Values of shear modulus, elastic constant C44 and elastic constant C13 in crystals that contain zinc

What follows is a table of shear modulus, elastic constant C44 and elastic constant C13 for 10 crystals that contain zinc, computed with PBEsol in VASP. The mean atomic mass is not a result of the calculations. It follows directly from the formula.

```
crystal     structure  shear modulus (GPa)  mean atomic mass (u)  C44 (GPa)  C13 (GPa)
KZn4As3        P4/mmm                 17.0                  65.7         10       18.0
Zn3CdSe3S         R3m                 24.9                  72.2         22       42.1
Mg5ZnS6        P4/mmm                 54.6                  31.6         54       45.4
MgZn2CdS4         R3m                 23.4                  49.5         20       46.2
MgZn3Se4        I-42m                 23.8                  67.0         33       50.6
ZrZn4As2P2     P4/mmm                 36.4                  62.7         24       52.4
Zn2BeSeS2       I-4m2                 38.3                  47.1         49       62.8
Ti2Zn        P6_3/mmc                 48.4                  53.7         56       63.8
MgZn4O5         I-4m2                 40.6                  36.6         66      126.8
HfZnGa2N4       I-42m                 67.2                  54.9         87      144.8
```

The shear modulus ranges from 17.0 GPa for KZn4As3 up to 67.2 GPa for HfZnGa2N4. There is a tendency for a higher elastic constant C44 to go with a higher shear modulus. It is a tendency, not a strict rule. The tendency does not hold for MgZn4O5 and Mg5ZnS6. Although MgZn4O5 has a higher elastic constant C44 (66 GPa against 54 GPa), its shear modulus (40.6 GPa) is lower than that of Mg5ZnS6 (54.6 GPa).